# Crystals of three elements and their basal-plane product of resistivity and mean free path, basal-plane Drude plasma energy and minimum optical phonon frequency

The basal-plane product of resistivity and mean free path, basal-plane Drude plasma energy and minimum optical phonon frequency of 8 crystals of three elements follow. They were calculated with the unnamed code, using PBEsol.

\begin{tabular}{lrrrr}
\hline
crystal & structure & basal-plane product of resistivity and mean free path (×10⁻¹⁶ Ω m²) & basal-plane Drude plasma energy (eV) & min. optical phonon at Γ (cm⁻¹) \\
\hline
TiTaSi & P3m1 & 8.05 & 4.933 & 57 \\
ZrWN & P4/nmm & 8.48 & 4.506 & 24 \\
TaSiC2 & R-3m & 11.74 & 5.544 & 160 \\
TaVC2 & P-3m1 & 11.95 & 4.020 & 118 \\
AlNiRu & P3m1 & 13.53 & 3.332 & 121 \\
Zr2VC3 & P-3m1 & 15.84 & 3.474 & 159 \\
LaCdGe & P6\_3mc & 15.91 & 3.523 & 19 \\
SrGa2Pt3 & P6/mmm & 36.91 & 3.141 & 49 \\
\hline
\end{tabular}

The minimum optical phonon frequency ranges from 19 cm⁻¹ for LaCdGe to 160 cm⁻¹ for TaSiC2. In this table the basal-plane Drude plasma energy and the minimum optical phonon frequency show no clear relation.